**Table of maximum gap near the Fermi level and defect formation energy for point defects in crystals that contain oxygen**

We calculated the maximum gap near the Fermi level and defect formation energy of 11 point defects in crystals that contain oxygen with PBE, using SIESTA, and the results are given below.

| crystal | crystal structure | defect | max. gap near the Fermi level (eV) | defect formation energy (eV) |
|---|---|---|---|---|
| LaAlO3 | I4/mcm | Al-on-La antisite, cell of 40 atoms | 3.946 | 5.77 |
| SiO2 | P6_322 | O vacancy (site 1 of 2), cell of 35 atoms | 5.750 | 4.58 |
| CsNaH2O2 | Pm | O vacancy (6-fold site), cell of 47 atoms | 2.081 | 3.58 |
| ZrHfCd2O6 | R3 | O vacancy (4-fold site), cell of 29 atoms | 1.676 | 3.33 |
| MgO | P6_3/mmc | Mg vacancy, cell of 31 atoms | 3.345 | 3.03 |
| GaBO3 | R-3c | Li interstitial, cell of 41 atoms | 3.551 | 1.70 |
| P2O5 | Fdd2 | O vacancy (site 3 of 3), cell of 41 atoms | 3.882 | 1.41 |
| Al2CuAgO4 | P-6m2 | Ag vacancy, cell of 31 atoms | 1.973 | 0.85 |
| InAu7O4 | C2/m | H interstitial, cell of 37 atoms | 0.470 | 0.65 |
| LiAgO | P-42m | Li-on-Ag antisite, cell of 24 atoms | 0.984 | −2.36 |
| HfCdO3 | R32 | Hf-on-Cd antisite, cell of 30 atoms | 1.595 | −3.32 |

The maximum gap near the Fermi level ranged from 0.470 eV for the H interstitial in InAu7O4 to 5.750 eV for the O vacancy in SiO2. As a tendency, crystals with a larger maximum gap near the Fermi level also showed a higher defect formation energy. The O vacancy in P2O5 and the O vacancy in CsNaH2O2 went against this. The O vacancy in P2O5 had the larger maximum gap near the Fermi level, 3.882 eV against 2.081 eV, but its defect formation energy, 1.41 eV, was lower than the 3.58 eV of the O vacancy in CsNaH2O2. Another pair that did not follow the tendency was the Li interstitial in GaBO3 and the O vacancy in ZrHfCd2O6. The Li interstitial in GaBO3 had the larger maximum gap near the Fermi level (3.551 eV versus 1.676 eV), but its defect formation energy was lower, at 1.70 eV against 3.33 eV. With almost equal maximum gap near the Fermi level (3.946 eV for the Al-on-La antisite in LaAlO3, 3.882 eV for the O vacancy in P2O5), the two differed clearly in defect formation energy, at 5.77 eV and 1.41 eV. All defects were treated as neutral, with energies referred to exchange of atoms with the pure elements.